### Densities of states near the Fermi level for a set of crystals that contain phosphorus

Using CP2K with PBEsol, we obtained the densities of states near the Fermi level of 14 crystals that contain phosphorus, listed below. We used structures previously relaxed at the PBE level. The mean atomic mass comes from the formula alone and needs no calculation.

```
crystal   structure  mean atomic mass (u)  DOS within 0.2 eV of the Fermi level (states/eV per atom)
ZrHfNiP      P2_1/m                 89.85                                                      0.711
Ru2SbP       Pmn2_1                 88.72                                                      0.545
HfMoP2         Imm2                 84.10                                                      0.198
CaHfPN          R3m                 65.89                                                      0.161
NbP       rock salt                 61.94                                                      0.730
YCoCuP2       I-4m2                 54.67                                                      0.349
CaSnPN          R3m                 50.94                                                      0.114
InBP2          P3m1                 46.89                                                      0.118
Co2PCl        P-4m2                 46.07                                                      1.136
Fe2PCl        P-4m2                 44.53                                                      0.811
CaZrPN          R3m                 44.07                                                      0.164
CrFeBP       Pmn2_1                 37.41                                                      1.330
CaTiPN          R3m                 33.23                                                      0.250
Al3GaPN3       P3m1                 27.96                                                      0.070
```

Here the mean atomic mass and the density of states near the Fermi level appear largely unrelated.